### The maximum gap near the Fermi level, distance to the site's neighbours and change in volume per atom of point defects in crystals that contain phosphorus

This table covers 15 point defects in crystals that contain phosphorus. Their maximum gap near the Fermi level, distance to the site's neighbours and change in volume per atom were obtained from calculations with r2SCAN in VASP 6.6.1.

| crystal | crystal structure | defect | max. gap near the Fermi level (eV) | mean distance to neighbours (Å) | change in volume (%) |
|---|---|---|---|---|---|
| BaMg2P2 | P-3m1 | 25% Rb | 1.618 | 3.36 | 0.772 |
| Mg3P2 | Pn-3m | 6.25% Se | 1.254 | 2.78 | 0.615 |
| LiMgP | half-Heusler | Se-doped, cell of 48 atoms | 1.772 | 2.73 | 0.463 |
| Al7Sb2P5 | R3m | Pb-doped, cell of 42 atoms | 0.257 | 2.72 | 2.021 |
| AlIn3As2P2 | Pmm2 | 8.33% Hg | 0.914 | 2.59 | -0.139 |
| AlGaIn2P4 | P-4m2 | 12.5% Sn | 1.450 | 2.58 | 0.633 |
| Al3InP4 | P-4m2 | Sn-doped, cell of 32 atoms | 1.744 | 2.57 | 0.175 |
| Ga3B4P7 | I-4m2 | 25% Sn | 0.353 | 2.53 | 13.052 |
| Al2Ga3As2P3 | Cm | 16.7% Mg | 1.672 | 2.51 | 0.963 |
| ZnGeP2 | I-42d | 10% Au | 1.179 | 2.40 | 0.374 |
| CdP2 | I4_122 | Ge-doped, cell of 24 atoms | 0.845 | 2.36 | 1.022 |
| InP | zinc blende | Re-doped, cell of 32 atoms | 0.698 | 2.31 | -1.677 |
| BPS4 | I-4 | Si-doped, cell of 30 atoms | 2.554 | 2.12 | 2.794 |
| B3As2P | Imm2 | Ge-doped, cell of 30 atoms | 1.175 | 2.08 | -0.057 |
| AlGa3P4 | P-4m2 | C-doped, cell of 32 atoms | 1.734 | 2.03 | -2.980 |

The change in volume per atom ranges from -2.980 % for C-doped AlGa3P4 to 13.052 % for Ga3B4P7 with 25% Sn. Knowing the change in volume per atom of one of these crystals gives little indication of its distance to the site's neighbours. A mean change in volume per atom of 5.263 % applies to the 3 crystals that contain boron, while the rest average 0.187 %.